## Crystals that contain titanium and their calculated elastic constant C44, elastic constant C12, elastic constant C33 and Young's modulus

This table gathers calculated values of the elastic constant C44, elastic constant C12, elastic constant C33 and Young's modulus for 19 crystals that contain titanium. All of them come from MACE-MPA-0 calculations run in MACE.

\begin{tabular}{lrrrrr}
\hline
crystal & structure & C44 (GPa) & C12 (GPa) & C33 (GPa) & Young's modulus (GPa) \\
\hline
TiV2C2 & R-3m & 101 & 133 & 512.1 & 331 \\
Ti2V2SiGe & P4mm & 92 & 164 & 314.4 & 181 \\
TiN & NiAs type & 136 & 145 & 565.3 & 443 \\
TiFeNi3Pt3 & P-4m2 & 119 & 175 & 323.8 & 256 \\
TiRuO4 & I4\_1md & 86 & 86 & 322.7 & 203 \\
KTiCuN2 & P-4m2 & 3 & 74 & 114.8 & 57 \\
Ti3NbCN3 & R3m & 191 & 158 & 444.8 & 403 \\
MgTiAl2O6 & P4/mmm & 107 & 103 & 367.5 & 285 \\
Hf5TiC2N4 & P-3m1 & 172 & 158 & 443.6 & 399 \\
TiMoN2 & P4/mmm & 39 & 306 & 534.4 & 218 \\
ZrTiCN & P4/mmm & 145 & 189 & 478.7 & 409 \\
Ce2TiO6 & P-3m1 & 110 & 143 & 240.3 & 178 \\
HfTiPb2O6 & P4/mmm & 80 & 122 & 300.1 & 222 \\
Ti3Al2Mo3C4 & P3m1 & 125 & 128 & 295.6 & 301 \\
TiMo3N4 & P6\_3/mmc & 159 & 260 & 752.6 & 461 \\
Ti2Zn & P6\_3/mmc & 53 & 84 & 194.3 & 148 \\
TiTaB2 & R-3m & 180 & 129 & 365.1 & 343 \\
TiPdRuSi6 & P3m1 & 49 & 81 & 232.7 & 69 \\
TiCu9Pt2 & P4/mmm & 87 & 120 & 155.5 & 129 \\
\hline
\end{tabular}

As a broad tendency, the crystals with a higher Young's modulus are also the ones with a higher elastic constant C33, though not in every case. A counterexample appears with TiTaB2 and TiMoN2: with 343 GPa against 218 GPa, TiTaB2 has the higher Young's modulus, and still its elastic constant C33 is lower, at 365.1 GPa compared with 534.4 GPa. For the 5 entries that contain carbon, the Young's modulus averages 369 GPa, compared with 228 GPa for all other entries.